Computed density, formation energy and mean nearest-neighbour distance for crystals that contain niobium

The table lists the density, formation energy and mean nearest-neighbour distance of 15 crystals that contain niobium, calculated with rev-vdW-DF2 in Quantum ESPRESSO.

| crystal | density (g/cm³) | formation energy (eV/atom) | mean nearest-neighbour distance (Å) |
|---|---|---|---|
| Nb2PdS6 (C2/m) | 4.64 | -0.9757 | 2.413 |
| NbW2MoS8 (Pmm2) | 6.18 | -1.0398 | 2.421 |
| NbMo3S8 (P-6m2) | 4.83 | -1.0691 | 2.427 |
| NbW3S8 (P-6m2) | 6.82 | -1.0156 | 2.431 |
| Nb2ReMoS8 (Pmm2) | 5.47 | -0.9855 | 2.433 |
| NbW3SeS7 (P3m1) | 7.05 | -0.9627 | 2.443 |
| Nb2WMoS8 (Pmm2) | 5.45 | -1.0956 | 2.444 |
| Ta3NbS8 (R3m) | 6.37 | -1.2045 | 2.472 |
| NbMoSe3S (P3m1) | 6.16 | -0.8643 | 2.532 |
| Nb2Mo2Se7S (P3m1) | 6.35 | -0.8102 | 2.550 |
| NbW3Se8 (P-6m2) | 8.43 | -0.6237 | 2.559 |
| NbReTe2Se2 (P-6m2) | 8.10 | -0.2262 | 2.667 |
| TaNbRu2 (P4/mmm) | 12.47 | -0.2650 | 2.711 |
| NbW3Te8 (P-6m2) | 8.87 | -0.1149 | 2.760 |
| TaNbAg2 (P4/mmm) | 11.82 | 0.2820 | 2.787 |

A larger mean nearest-neighbour distance is, for most entries, accompanied by a higher density. Compared with NbW3S8, NbMoSe3S combines a larger mean nearest-neighbour distance (2.532 Å versus 2.431 Å) with a lower density (6.16 g/cm³ versus 6.82 g/cm³), contrary to the tendency stated above.